# Degree of spin polarisation near the Fermi level and density of states near the Fermi level of crystals of space group P3m1

In the table, 12 crystals of space group P3m1 are given with their degree of spin polarisation near the Fermi level and density of states near the Fermi level, which were obtained from PBEsol calculations in VASP.

```
crystal,degree of spin polarisation (%),DOS within 0.2 eV of the Fermi level (states/eV per atom)
TaCrWN3,3.61,0.591
CoPtMo2,7.49,0.986
CrRu2WN4,19.99,0.696
MnFe2PtGe2,20.26,0.787
Co7Rh3,21.44,1.066
AlCoPt,22.63,0.844
Co3Pt2Si3Ge2,37.05,0.863
Co4NiRh,45.89,1.265
GaCo3Cu4,47.30,0.615
CoCuPt,62.69,0.927
Mn2NCl,63.21,0.802
CrFeTeSe,71.41,0.518
```

When the degree of spin polarisation near the Fermi level and the density of states near the Fermi level are compared across the table, no consistent relation is found.